Point defects in crystals that contain copper: change in volume per atom, distance to the site's neighbours and density of states near the Fermi level

Take 7 point defects in crystals that contain copper. Their change in volume per atom, distance to the site's neighbours and density of states near the Fermi level were worked out with r2SCAN in VASP, and that is what the table shows.

\begin{tabular}{lrrrrr}
\hline
crystal & crystal structure & defect & change in volume (\%) & mean distance to neighbours (Å) & DOS within 0.4 eV of the Fermi level (states/eV per atom) \\
\hline
SrCu2Sb2 & P4/nmm & 25\% Au & 4.0 & 2.844 & 0.26 \\
Sr2Cu6P5 & I4/mmm & 20\% As & 2.6 & 2.486 & 0.22 \\
In2Cu3Pd3 & Pmm2 & 16.7\% Au & 2.5 & 2.758 & 0.31 \\
Cu3SbS4 & I-42m & Pt-doped, cell of 32 atoms & 1.1 & 2.330 & 0.34 \\
NaCu2 & cubic Laves & Zn-doped, cell of 24 atoms & 0.9 & 2.547 & 0.28 \\
Al4Cu15 & P4/mmm & 25\% Zn & -0.2 & 2.573 & 0.28 \\
ThCu2 & P6/mmm & 16.7\% Co & -0.9 & 2.479 & 0.71 \\
\hline
\end{tabular}

If you run down the column, ThCu2 with 16.7% Co has the highest density of states near the Fermi level at 0.71 states/eV per atom, and Sr2Cu6P5 with 20% As has the lowest at 0.22 states/eV per atom. On the whole, the larger the change in volume per atom, the lower the density of states near the Fermi level, as a rule rather than without fail. Compare Pt-doped Cu3SbS4 with Al4Cu15 with 25% Zn. The change in volume per atom is larger for Pt-doped Cu3SbS4 (1.1 % against -0.2 %), but the density of states near the Fermi level of Pt-doped Cu3SbS4 is higher (0.34 states/eV per atom against 0.28 states/eV per atom).